### Crystals of space group Pmmm: calculated Debye temperature, formation energy, minimum optical phonon frequency and shear modulus

For 17 crystals of space group Pmmm, the following table gives the Debye temperature, formation energy, minimum optical phonon frequency and shear modulus. These values come from calculations with PET-OMat-S, carried out in UPET.

| crystal | elastic Debye temperature (K) | formation energy (eV/atom) | min. optical phonon at Γ (cm⁻¹) | shear modulus (GPa) |
|---|---|---|---|---|
| Hf2GaRh | 196 | −0.591 | 75 | 28.4 |
| CoCuAgSn | 258 | 0.142 | 71 | 34.7 |
| V2GePb | 272 | 0.394 | −115 | 40.5 |
| GaNi2Cu2Ag3 | 283 | 0.042 | 81 | 39.1 |
| Hf2TiTaSi4 | 300 | −0.401 | −26 | 45.9 |
| MnFePdPt | 321 | −0.196 | 101 | 65.4 |
| Re7W | 352 | 0.104 | 44 | 139.1 |
| MnFeNiPd | 356 | −0.032 | 135 | 56.8 |
| FeNi2Pt | 367 | −0.108 | 113 | 80.0 |
| FeNiPt2 | 375 | −0.201 | 90 | 114.2 |
| Co3Pd | 423 | 0.047 | 116 | 83.1 |
| Al3Co4Ge | 459 | −0.477 | 117 | 67.2 |
| Mn2CoNi5 | 474 | −0.088 | 154 | 87.3 |
| FeNi5 | 481 | −0.037 | 101 | 91.6 |
| TiVSi2 | 503 | −0.415 | 59 | 61.1 |
| Sc3GaN4 | 753 | −1.451 | 60 | 126.3 |
| Sc2AlGaN4 | 829 | −1.184 | 41 | 146.0 |

On the whole, the Debye temperature and the shear modulus rise together: where the Debye temperature is higher, the shear modulus is mostly higher too, with some exceptions. Compare TiVSi2 with Re7W: TiVSi2 has the higher Debye temperature, 503 K against 352 K, while its shear modulus of 61.1 GPa is lower than the 139.1 GPa of Re7W. Of all the crystals in the table, Sc2AlGaN4 has the highest shear modulus, at 146.0 GPa, whereas Hf2GaRh has the lowest shear modulus, at 28.4 GPa. Any mode listed here with a negative frequency is in fact imaginary, and so the structure, in the form tabulated, is not a stable one.